**Calculated maximum zone-centre phonon frequency without LO shift, elastic constant C44 and elastic constant C13 for crystals that contain arsenic**

Here you find 6 crystals that contain arsenic, each with its maximum zone-centre phonon frequency without LO shift, elastic constant C44 and elastic constant C13. These numbers come from PBE+D3 calculations run in SIESTA 5.4.2.

| crystal | max. phonon at Γ, no LO shift (cm⁻¹) | C44 (GPa) | C13 (GPa) |
|---|---|---|---|
| In5AsP4 (I-4) | 332.7 | 39.71 | 48 |
| Al2AsP (R3m) | 421.6 | 38.17 | 38 |
| Al5As3P2 (R3m) | 453.6 | 37.92 | 38 |
| AlGaSbAs (P3m1) | 323.6 | 26.74 | 25 |
| Li4AsH (I4_1/a) | 1013.7 | 23.24 | 20 |
| Ca2AsCl (P3m1) | 253.6 | 1.24 | 22 |

Looking at the elastic constant C44 column, the values range from 1.24 GPa for Ca2AsCl up to 39.71 GPa for In5AsP4. On the whole, a higher elastic constant C13 tends to come with a higher elastic constant C44. An exception: Ca2AsCl has an elastic constant C13 of 22 GPa and Li4AsH one of 20 GPa, so the elastic constant C13 of Ca2AsCl is higher. Even so, the elastic constant C44 of Ca2AsCl (1.24 GPa) is lower than that of Li4AsH (23.24 GPa). The mean elastic constant C44 is 38.60 GPa for the 3 crystals that contain phosphorus and 17.07 GPa for all others.